Below you'll find 16 films that contain manganese with their mean nearest-neighbour distance and surface energy. These are calculated values. The method was PET-OMat-S, run in UPET.

\begin{tabular}{lrrrr}
\hline
crystal & crystal structure & film & mean nearest-neighbour distance (Å) & surface energy (J/m²) \\
\hline
TaMn2(10-10) & P6\_3/mmc & 12.3 Å & 2.47 & 2.932 \\
MnFe2(001) & Fmmm & 5.9 Å & 2.43 & 2.499 \\
MnCo(110) & CsCl type & 9.9 Å & 2.42 & 2.387 \\
Mn2GaCo(110) & F-43m & 4.0 Å & 2.50 & 1.776 \\
MnNiP(010) & Pnma & 5.2 Å & 2.26 & 1.690 \\
Mn3Ga(110) & Fm-3m & 4.0 Å & 2.49 & 1.675 \\
CaMnCoP2(100) & I-4m2 & 7.6 Å & 2.33 & 1.489 \\
Mn2SiGe(100) & P2\_1 & 13.9 Å & 2.39 & 1.447 \\
MnFeGe2(001) & P2\_1 & 9.4 Å & 2.41 & 1.395 \\
MnZn(110) & CsCl type & 8.5 Å & 2.62 & 1.390 \\
MnRh2Sn(110) & Heusler & 6.6 Å & 2.64 & 1.362 \\
MnGa(110) & P4/mmm & 11.5 Å & 2.62 & 1.295 \\
MnFeGe4(100) & I422 & 11.7 Å & 2.47 & 1.269 \\
LiMnAsO4(100) & I-4 & 7.5 Å & 1.79 & 0.568 \\
MnZnTe2(11-20) & R3m & 6.5 Å & 2.65 & 0.293 \\
NbMnO4(100) & I-4m2 & 3.9 Å & 1.88 & 0.291 \\
\hline
\end{tabular}

The surface energy of TaMn2(10-10) is the highest here, 2.932 J/m². The surface energy of NbMnO4(100) is the lowest, 0.291 J/m². Knowing the mean nearest-neighbour distance of a crystal here tells you little about its surface energy. MnFe2(001) has a mean nearest-neighbour distance of 2.43 Å and MnFeGe2(001) one of 2.41 Å, nearly the same. The surface energy is 2.499 J/m² for MnFe2(001) but 1.395 J/m² for MnFeGe2(001).